Here we give calculated mean nearest-neighbour distance and minimum direct gap for 18 crystals of space group R3m. All values come from r2SCAN+D3(BJ) runs in the unnamed code.

```json
[
  {"crystal": "Rb4CdAsP", "mean nearest-neighbour distance (Å)": 3.02, "minimum direct gap (eV)": 1.09},
  {"crystal": "BiSbTe2S", "mean nearest-neighbour distance (Å)": 2.96, "minimum direct gap (eV)": 0.35},
  {"crystal": "K4CdAsP", "mean nearest-neighbour distance (Å)": 2.93, "minimum direct gap (eV)": 1.21},
  {"crystal": "InSbTe2Se", "mean nearest-neighbour distance (Å)": 2.92, "minimum direct gap (eV)": 0.46},
  {"crystal": "ScSbTe2Se", "mean nearest-neighbour distance (Å)": 2.85, "minimum direct gap (eV)": 1.14},
  {"crystal": "InSbTeSe2", "mean nearest-neighbour distance (Å)": 2.83, "minimum direct gap (eV)": 0.58},
  {"crystal": "AlGa3InSb5", "mean nearest-neighbour distance (Å)": 2.66, "minimum direct gap (eV)": 0.19},
  {"crystal": "In2SeS", "mean nearest-neighbour distance (Å)": 2.58, "minimum direct gap (eV)": 1.01},
  {"crystal": "ZnSnSe2", "mean nearest-neighbour distance (Å)": 2.54, "minimum direct gap (eV)": 0.85},
  {"crystal": "InS", "mean nearest-neighbour distance (Å)": 2.52, "minimum direct gap (eV)": 1.24},
  {"crystal": "MoSeS", "mean nearest-neighbour distance (Å)": 2.44, "minimum direct gap (eV)": 1.69},
  {"crystal": "ZnCdSeS", "mean nearest-neighbour distance (Å)": 2.44, "minimum direct gap (eV)": 1.14},
  {"crystal": "GaInAsP", "mean nearest-neighbour distance (Å)": 2.42, "minimum direct gap (eV)": 0.83},
  {"crystal": "MoS2", "mean nearest-neighbour distance (Å)": 2.40, "minimum direct gap (eV)": 1.80},
  {"crystal": "GaAlP2", "mean nearest-neighbour distance (Å)": 2.29, "minimum direct gap (eV)": 1.31},
  {"crystal": "ScZn3InO6", "mean nearest-neighbour distance (Å)": 1.98, "minimum direct gap (eV)": 1.87},
  {"crystal": "MgGaInO4", "mean nearest-neighbour distance (Å)": 1.98, "minimum direct gap (eV)": 2.95},
  {"crystal": "KClO3", "mean nearest-neighbour distance (Å)": 1.77, "minimum direct gap (eV)": 5.45}
]
```

The largest mean nearest-neighbour distance in the table belongs to Rb4CdAsP (3.02 Å), the smallest to KClO3 (1.77 Å). On the whole, entries whose mean nearest-neighbour distance is larger show a smaller minimum direct gap. Despite a mean nearest-neighbour distance of 3.02 Å, larger than the 2.66 Å of AlGa3InSb5, Rb4CdAsP has a minimum direct gap of 1.09 eV, which is larger than the 0.19 eV of AlGa3InSb5.